The table below lists the density of states near the Fermi level and work function of 11 films with (10-10) faces, all calculated with r2SCAN in VASP. For the crystal structures, a relaxation with another method, PBEsol, was done first.

```
crystal          crystal structure    film  DOS within 0.2 eV of the Fermi level (states/eV per atom)  work function (eV)
NiRu(10-10)                   R-3m   6.0 Å                                                       1.61                4.79
ZrRu2(10-10)              P6_3/mmc   4.4 Å                                                       1.29                3.77
Ti3Be2Ga(10-10)              P-3m1   3.7 Å                                                       1.07                3.64
In3Ni2(10-10)                P-3m1   3.8 Å                                                       0.86                4.30
Nb2C(10-10)              CdI2 type  13.5 Å                                                       0.54                3.24
HfNbC2(10-10)                 R-3m   4.6 Å                                                       0.52                4.21
NbReSi(10-10)                P-62m  17.7 Å                                                       0.49                4.49
IrSn(10-10)              NiAs type  13.8 Å                                                       0.42                4.47
PdPt2Sn6(10-10)              P-3m1   3.9 Å                                                       0.42                4.60
BaTaS3(10-10)             P6_3/mmc  17.6 Å                                                       0.25                2.88
LiC6(10-10)                 P6/mmm   3.7 Å                                                       0.17                6.43
```

In this table the density of states near the Fermi level and the work function show no clear relation to each other. The density of states near the Fermi level ranges from 0.17 states/eV per atom for LiC6(10-10) up to 1.61 states/eV per atom for NiRu(10-10).